The table below lists the band gaps of 8 crystals that contain gallium, calculated with PBEsol in FLEUR MaX-R8.1. All structures were relaxed with r2SCAN before these calculations were carried out. Unlike the other columns, the mean atomic mass is taken from the formula rather than from the calculations.

```
crystal     structure  band gap (eV)  mean atomic mass (u)
ScGaO3            R3m          2.046                  32.5
Ga3AsN2          P3m1          0.000                  52.0
GaAu             Pnma          0.000                 133.3
Ga2O3            R-3c          2.704                  37.5
GaAl3As4         Amm2          1.066                  56.3
Ga4GeSb2Se      I-42m          0.000                  84.3
GaN         NiAs type          1.209                  41.9
GaSb           P4/mmm          0.000                  95.7
```

A higher mean atomic mass mostly goes together with a smaller band gap in this table. An exception is found for Ga2O3 and ScGaO3: Ga2O3 has the higher mean atomic mass of the two (37.5 u against 32.5 u), yet its band gap is larger (2.704 eV against 2.046 eV).